Density and volume per atom across crystals of three elements

Using CP2K with PBE, we calculated the density and volume per atom of 10 crystals of three elements. The table summarises these values. Unlike the other columns, the mean atomic mass needs no calculation of the crystal. The formula fixes it.

```
crystal   structure  density (g/cm³)  mean atomic mass (u)  volume per atom (Å³)
TaNbP2       Pmc2_1             8.72                  84.0                  16.0
WPbO4        I4_1/a             8.05                  75.8                  15.7
Ti4WC5         R-3m             7.11                  43.5                  10.2
BiVO4          C2/c             7.00                  54.0                  12.8
NbGaC2       P6_3mc             5.70                  46.7                  13.6
Al3RhN        Pm-3m             5.32                  39.6                  12.4
Al5Ni2Cu         Pm             4.80                  39.5                  13.7
ZrTiSi4        Pmmn             4.45                  41.9                  15.6
MnCdS2        I-42d             4.08                  57.9                  23.6
TiAl4Ni        Amm2             4.03                  35.7                  14.7
```

Crystals with a higher mean atomic mass mostly have a higher density as well, although this is a tendency rather than a strict rule. Compare MnCdS2 with Ti4WC5. Although the mean atomic mass of MnCdS2 (57.9 u) is higher than that of Ti4WC5 (43.5 u), the density of MnCdS2 (4.08 g/cm³) is lower than that of Ti4WC5 (7.11 g/cm³).

At first sight it may seem odd that MnCdS2 is less dense than Ti4WC5 although its atoms are heavier. The explanation is that they take up more room, with a volume per atom of 23.6 Å³ against 10.2 Å³. Since density is mean atomic mass divided by volume per atom, this is the whole reason. The density ranges from 4.03 g/cm³ for TiAl4Ni up to 8.72 g/cm³ for TaNbP2. If we separate out the 3 crystals that contain aluminium, their density averages 4.72 g/cm³. For the rest, the average is 6.44 g/cm³.